We calculated the work function and density of states near the Fermi level of 8 films with (111) faces with rVV10, using VASP 6.6.1, and list them in the table. The crystal structures had been relaxed beforehand with a different method, PBEsol.

| crystal | crystal structure | film | work function (eV) | DOS within 0.2 eV of the Fermi level (states/eV per atom) |
|---|---|---|---|---|
| TiPt3(111) | – | 9 Å, Pt at the surface | 5.441 | 0.506 |
| W(111) | bcc | 22.8 Å | 4.475 | 0.433 |
| Cr(111) | – | 11 Å, Cr at the surface | 4.415 | 1.026 |
| Cr6Co(111) | – | 11 Å, Co at the surface | 4.764 | 0.877 |
| Ti2Pd3Pt3(111) | – | 9 Å, Pd at the surface | 5.256 | 0.660 |
| Ti2Pt3Ir3(111) | – | 9 Å, Ir at the surface | 5.433 | 0.825 |
| Ti2Ni3Pt3(111) | – | 9 Å, Ni at the surface | 4.894 | 0.662 |
| Fe3Ni(111) | Cu3Au type | 8.0 Å | 5.260 | 1.362 |

Knowing the work function of one of these crystals tells us little about its density of states near the Fermi level. The highest density of states near the Fermi level belongs to Fe3Ni(111) (1.362 states/eV per atom) and the lowest to W(111) (0.433 states/eV per atom). The 4 crystals that contain titanium have a mean density of states near the Fermi level of 0.663 states/eV per atom, against 0.924 states/eV per atom for the others.